The table lists the effective hole mass, mean nearest-neighbour distance and effective electron mass of 11 crystals that contain gallium, calculated with r2SCAN+SOC in the unnamed plane-wave code. Unlike the other columns, the mean atomic mass follows directly from the formula.

```
crystal,structure,hole mass (mₑ),mean atomic mass (u),mean nearest-neighbour distance (Å),electron mass (mₑ)
Ga5In3N8,P3m1,0.46,50.32,1.98,0.109
GaCu2BSe4,I-4,0.36,65.44,2.21,0.133
Mg2GaAgTe4,I-42m,0.31,92.08,2.70,0.162
GaN,wurtzite,0.43,41.87,1.95,0.184
GaAuSnS4,I-4,0.53,73.38,2.34,0.196
Al2GaSb2As,Cm,0.16,73.69,2.53,0.200
Sc3Ga5N8,P3m1,0.70,37.22,1.97,0.227
GaAgSnS4,I-4,1.83,60.65,2.34,0.253
LiGaS2,I-42d,0.62,35.20,2.32,0.373
NaGaSnS4,I-4,0.94,48.52,2.37,0.416
LiGaSnS4,I-4,0.74,46.23,2.32,0.416
```

GaAgSnS4 has the largest effective hole mass in the table (1.83 mₑ), and Al2GaSb2As has the smallest (0.16 mₑ). The effective electron mass tends to be larger where the effective hole mass is larger. Compare Ga5In3N8 and Al2GaSb2As: the effective hole mass is 0.46 mₑ against 0.16 mₑ, the effective electron mass 0.109 mₑ against 0.200 mₑ, so Ga5In3N8 combines a larger effective hole mass with an effective electron mass that is smaller. Averaged over the 4 crystals that contain tin, the effective hole mass is 1.01 mₑ. The remaining crystals average 0.43 mₑ.